Point defects in crystals that contain oxygen, maximum atomic spin moment and density of states near the Fermi level

The table lists maximum atomic spin moment and density of states near the Fermi level for 7 point defects in crystals that contain oxygen, calculated with PBE in VASP.

| crystal | crystal structure | defect | max. spin moment of an atom (μB) | DOS within 0.4 eV of the Fermi level (states/eV per atom) |
|---|---|---|---|---|
| MnIn2FeO6 | P-6m2 | O vacancy (next to 3 Fe), cell of 29 atoms | 3.6 | 0.29 |
| VInO3 | R32 | 16.7% F | 2.2 | 0.34 |
| LiNiO2 | I4_1/amd | 12.5% Ge | 1.4 | 0.33 |
| TiCrO4 | Cmmm | V-doped, cell of 24 atoms | 2.2 | 0.32 |
| TiHClO | Pmm2 | 12.5% S | 1.1 | 0.39 |
| CoPtO2 | R-3m | 25% Fe, −2.25% biaxial strain in the (0001) plane | 0.7 | 0.42 |
| NiO | rock salt | Al-doped, cell of 32 atoms | 1.5 | 0.49 |

In most cases, the larger the maximum atomic spin moment, the lower the density of states near the Fermi level. One exception: Al-doped NiO, with maximum atomic spin moment 1.5 μB, has a density of states near the Fermi level of 0.49 states/eV per atom, while TiHClO with 12.5% S, with maximum atomic spin moment 1.1 μB, has 0.39 states/eV per atom. So Al-doped NiO has the larger maximum atomic spin moment but its density of states near the Fermi level is higher. The O vacancy in MnIn2FeO6 has the largest maximum atomic spin moment in the table (3.6 μB), CoPtO2 with 25% Fe the smallest (0.7 μB).